For 13 boron-doped crystals, the table lists distance to the site's neighbours, maximum gap near the Fermi level and substitution energy as calculated at the PBEsol level in VASP.

| crystal | crystal structure | defect | mean distance to neighbours (Å) | max. gap near the Fermi level (eV) | substitution energy (eV) |
|---|---|---|---|---|---|
| Na2MgC2O6 | R-3 | B-doped, cell of 44 atoms | 1.36 | 4.3 | -0.6 |
| SiGe | I-4m2 | B-doped, cell of 30 atoms | 2.09 | 0.3 | 0.8 |
| C | I4_1/amd | B-doped, −1% biaxial strain in the (001) plane, cell of 32 atoms | 1.58 | 3.7 | 1.2 |
| Si4SnC5 | R3m | B-doped, cell of 30 atoms | 1.97 | 1.2 | 1.6 |
| Ga3AlN4 | P-43m | B-doped, cell of 32 atoms | 1.64 | 2.4 | 1.8 |
| Si5GeC6 | P3m1 | B-doped, cell of 48 atoms | 1.95 | 1.2 | 2.0 |
| Si5SnC6 | Cm | B-doped, cell of 24 atoms | 1.75 | 1.5 | 2.1 |
| Mg2GeO4 | spinel | B-doped, cell of 56 atoms | 1.54 | 2.9 | 2.3 |
| TiSiC2 | R3m | B-doped, cell of 28 atoms | 2.07 | 0.8 | 2.3 |
| SnO2 | P4_2/mnm | B-doped, cell of 24 atoms | 2.09 | 1.3 | 2.7 |
| Zn3Cd2S5 | R3m | B-doped, cell of 30 atoms | 1.99 | 1.0 | 3.2 |
| SiO2 | P4_12_12 | B-doped, cell of 24 atoms | 1.46 | 5.4 | 4.1 |
| Si3GeO8 | Cmmm | B-doped, cell of 24 atoms | 1.83 | 3.8 | 5.8 |

Averaged over the 5 crystals that contain oxygen, the distance to the site's neighbours is 1.66 Å. For the rest it is 1.88 Å. I see a general tendency for the maximum gap near the Fermi level to decrease as the distance to the site's neighbours increases. The tendency does not hold for B-doped SnO2 and B-doped Zn3Cd2S5. Although B-doped SnO2 has the larger distance to the site's neighbours, 2.09 Å compared with 1.99 Å, its maximum gap near the Fermi level of 1.3 eV is larger than the 1.0 eV of B-doped Zn3Cd2S5. B-doped Si3GeO8 and B-doped Ga3AlN4 likewise go against the tendency. Although B-doped Si3GeO8 has the larger distance to the site's neighbours of the two, at 1.83 Å versus 1.64 Å for B-doped Ga3AlN4, its maximum gap near the Fermi level of 3.8 eV is larger than that of B-doped Ga3AlN4, which is 2.4 eV.

Each defect is neutral, and its energy assumes that atoms are exchanged with the pure elements.